Calculated distance to the site's neighbours and change in volume per atom for point defects in crystals that contain lithium

Below are the distance to the site's neighbours and change in volume per atom of 7 point defects in crystals that contain lithium, each calculated with vdW-DF-cx using SIESTA.

| crystal | crystal structure | defect | mean distance to neighbours (Å) | change in volume (%) |
|---|---|---|---|---|
| LiO8 | C2/m | N-doped, cell of 36 atoms | 1.1752 | 1.187 |
| LiH | rock salt | Na-doped, cell of 54 atoms | 2.1669 | 2.699 |
| LiInO | P4/mmm | N-doped, cell of 24 atoms | 2.2011 | 1.035 |
| Li3NbS4 | P-43m | 4.17% Ga | 2.5713 | 1.640 |
| LiFeP | P4/nmm | 25% Cu | 2.6701 | -4.307 |
| Li4CuAgBi2 | R3m | 12.5% Sn | 2.9861 | -1.587 |
| Li2RuSb2 | Cmcm | 25% Sn | 3.1064 | -0.391 |

Li2RuSb2 with 25% Sn has the largest distance to the site's neighbours here (3.1064 Å), while N-doped LiO8 has the smallest (1.1752 Å). On the whole, a larger change in volume per atom mostly comes with a smaller distance to the site's neighbours here. Li2RuSb2 with 25% Sn and LiFeP with 25% Cu do not fit the tendency. With -0.391 % against -4.307 %, Li2RuSb2 with 25% Sn has the larger change in volume per atom, while its distance to the site's neighbours of 3.1064 Å is larger than the 2.6701 Å of LiFeP with 25% Cu.